**Computed Young's modulus, Debye temperature, elastic constant C13 and bulk modulus of crystals of three elements**

The table below collects the Young's modulus, Debye temperature, elastic constant C13 and bulk modulus of 7 crystals of three elements, all of which were calculated at the SevenNet-l3i5 level with SevenNet 0.13.0.

| crystal | structure | Young's modulus (GPa) | elastic Debye temperature (K) | C13 (GPa) | bulk modulus (GPa) |
|---|---|---|---|---|---|
| Mo2GeC | P-6m2 | 178.53 | 391.09 | 141.6 | 197 |
| FeNiIr2 | P-6m2 | 259.55 | 346.30 | 216.0 | 326 |
| NaAlSi | P4/nmm | 37.89 | 319.92 | 20.2 | 32 |
| Fe3Co4Ni | P-6m2 | 181.23 | 420.82 | 108.8 | 183 |
| ZrNbC | P3m1 | 167.73 | 404.77 | 90.1 | 150 |
| Zn5HgTe6 | P3m1 | 46.14 | 184.45 | 25.2 | 42 |
| CuBiO3 | R-3c | 92.91 | 296.57 | 68.9 | 92 |

The highest bulk modulus in the set belongs to FeNiIr2 (326 GPa), and the lowest to NaAlSi (32 GPa). Without a single exception, the ranking by elastic constant C13 reproduces the ranking by bulk modulus.